# Calculated maximum atomic spin moment and gap between filled and empty levels of point defects in crystals that contain oxygen

The maximum atomic spin moment and gap between filled and empty levels shown below were computed for 9 point defects in crystals that contain oxygen using PBE in CP2K. Structural relaxation had been carried out beforehand with r2SCAN, and these structures were used without change.

```
crystal    crystal structure                                     defect  max. spin moment of an atom (μB)  gap between filled and empty levels (eV)
Ta2O5                   C2/m                                   12.5% Sn                             0.556                                      1.16
KClO3                 P2_1/m                 Te-doped, cell of 40 atoms                             0.264                                      0.79
YNbO4                   P2/c                Y vacancy, cell of 23 atoms                             0.570                                      0.49
GeBi2O5               Cmc2_1                 Sb-doped, cell of 32 atoms                             0.485                                      0.37
Ta3VO10                 Amm2                 Mo-doped, cell of 42 atoms                             0.924                                      0.35
Zr2HfTiO8               Cmm2  O vacancy (site 2 of 4), cell of 23 atoms                             0.000                                      0.32
WMoO6                   P4cc                  N-doped, cell of 32 atoms                             0.739                                      0.00
MgO                rock salt               Mg vacancy, cell of 53 atoms                             0.228                                      0.00
VCrO4                   Cmcm                                     25% Hf                             2.866                                      0.00
```

For these crystals, the maximum atomic spin moment and the gap between filled and empty levels appear to vary independently of one another. Of all entries, VCrO4 with 25% Hf shows the largest maximum atomic spin moment and the O vacancy in Zr2HfTiO8 the smallest.